Calculated values of volume per atom and elastic constant C12 for 9 crystals of three elements follow. Method: SevenNet-0. Program: SevenNet.

| crystal | structure | volume per atom (Å³) | C12 (GPa) |
|---|---|---|---|
| TaNbC2 | P4/mmm | 11.34 | 290.02 |
| Fe2CoPt | I4/mmm | 12.47 | 170.32 |
| Ta2CuRh | I4/mmm | 15.57 | 162.57 |
| AlCu4Si | P-6m2 | 12.52 | 139.06 |
| AlNi6Ru | P4/mmm | 11.39 | 129.78 |
| Y3InP4 | Pm-3m | 22.86 | 48.17 |
| GaAlAs2 | I-42d | 23.65 | 47.56 |
| KPdF3 | cubic perovskite | 16.04 | 45.04 |
| GaIn6As7 | R3m | 28.81 | 31.54 |

GaIn6As7 has the largest volume per atom in the table (28.81 Å³), and TaNbC2 has the smallest volume per atom (11.34 Å³). Where the elastic constant C12 is higher, the volume per atom is usually smaller. Compare Ta2CuRh and AlNi6Ru: elastic constant C12 162.57 GPa against 129.78 GPa, volume per atom 15.57 Å³ against 11.39 Å³. Despite the higher elastic constant C12, Ta2CuRh has the larger volume per atom.